### Calculated formation energy and mean nearest-neighbour distance of crystals that contain rhodium

For 12 crystals that contain rhodium, the table lists formation energy and mean nearest-neighbour distance as calculated at the PBEsol level in Quantum ESPRESSO 7.5. The mean atomic mass needs no calculation. I derived it from the formula of each crystal.

<table>
<tr><th>crystal</th><th>structure</th><th>formation energy (eV/atom)</th><th>mean nearest-neighbour distance (Å)</th><th>mean atomic mass (u)</th></tr>
<tr><td>AlCu3Rh2O6</td><td>C2/m</td><td>-1.14</td><td>1.8729</td><td>43.29</td></tr>
<tr><td>CoRh2O4</td><td>spinel</td><td>-0.74</td><td>1.9710</td><td>46.96</td></tr>
<tr><td>Co4Rh</td><td>I4/mmm</td><td>0.06</td><td>2.4537</td><td>67.73</td></tr>
<tr><td>Al8CoCuRh2Ru4</td><td>Cmmm</td><td>-0.72</td><td>2.5290</td><td>59.28</td></tr>
<tr><td>Al3RhIr2</td><td>P4/mmm</td><td>-0.98</td><td>2.5779</td><td>94.72</td></tr>
<tr><td>Ti2Al2Cu2PtRh</td><td>P-4m2</td><td>-0.68</td><td>2.6131</td><td>71.85</td></tr>
<tr><td>Rh3Ru5</td><td>Im-3m</td><td>0.58</td><td>2.6182</td><td>101.76</td></tr>
<tr><td>TiTaRh6</td><td>Fm-3m</td><td>-0.64</td><td>2.7049</td><td>105.78</td></tr>
<tr><td>Cd4PtRh</td><td>I4/mmm</td><td>-0.20</td><td>2.7233</td><td>124.61</td></tr>
<tr><td>Cd4AgRh</td><td>I4/mmm</td><td>-0.07</td><td>2.7554</td><td>110.07</td></tr>
<tr><td>AuRhPb4</td><td>I422</td><td>-0.06</td><td>2.9505</td><td>188.11</td></tr>
<tr><td>Y2ZnRh</td><td>P4/mmm</td><td>-0.58</td><td>2.9670</td><td>86.53</td></tr>
</table>

As a rule, a larger mean nearest-neighbour distance goes with a higher mean atomic mass in this table, with some exceptions. Y2ZnRh and TiTaRh6 go against this: Y2ZnRh has the larger mean nearest-neighbour distance of the two (2.9670 Å against 2.7049 Å), yet its mean atomic mass is lower (86.53 u against 105.78 u). Although the mean nearest-neighbour distance of AuRhPb4 (2.9505 Å) is close to that of Y2ZnRh (2.9670 Å), their values of mean atomic mass, 188.11 u and 86.53 u, are well separated.